Using r2SCAN+rVV10 in VASP 6.6.1, we computed the band gap and density of 12 crystals of three elements. The table summarizes what came out.

```
crystal,structure,band gap (eV),density (g/cm³)
Hg5TeSe4,I-4m2,0.00,7.92
MnNi6Sn,P4/mmm,0.00,9.26
NbMo2Si6,C222,0.00,6.13
YbNi2Ge2,I4/mmm,0.00,9.24
TiNb2Si2,P4/mbm,0.00,6.19
GaBAs2,Aem2,0.15,4.31
SiPbP2,P3m1,0.47,4.75
GeSnO2,I4mm,0.56,6.01
Pb3TeSe2,C2/c,0.70,8.16
AgBiTe2,R3m,0.72,6.39
HfBrN,R-3m,2.11,8.28
LaTeCl,P6_3mc,2.52,4.99
```

No clear trend links band gap to density in this set of crystals.